# Crystals that contain tellurium compared by formation energy and shear modulus

This table holds calculated values of formation energy and shear modulus for 12 crystals that contain tellurium. The calculations used PET-OMat-S and were run in UPET 0.3.1.

```
crystal     structure  formation energy (eV/atom)  shear modulus (GPa)
LiMgAgTe2        C2/m                      -0.382                11.35
GeSn4Te4S         R3m                      -0.260                11.69
Cd3TeSeS           Cm                      -0.562                15.14
PdSnTe2S2        P2/m                      -0.199                16.05
Fe2TeSe         P-6m2                       0.050                16.51
MgZn2HgTe4         Cm                      -0.481                16.57
Zn7HgTe7Se         Pm                      -0.442                20.21
NiPdTe2Se2         P2                      -0.273                22.11
GePbTeSe       P4/mmm                      -0.193                23.45
Pb5TeS4          R-3m                      -0.512                25.10
Mg3SnTe2S2     P4/mmm                      -0.786                27.05
MoTe2            Pa-3                       0.128                27.24
```

Across the table, the shear modulus and the formation energy vary without a clear connection. Fe2TeSe and MgZn2HgTe4 have nearly the same shear modulus, 16.51 GPa and 16.57 GPa, but clearly different formation energies, 0.050 eV/atom and -0.481 eV/atom.

These results say nothing about whether every crystal here can be made. Some of them exist only on paper.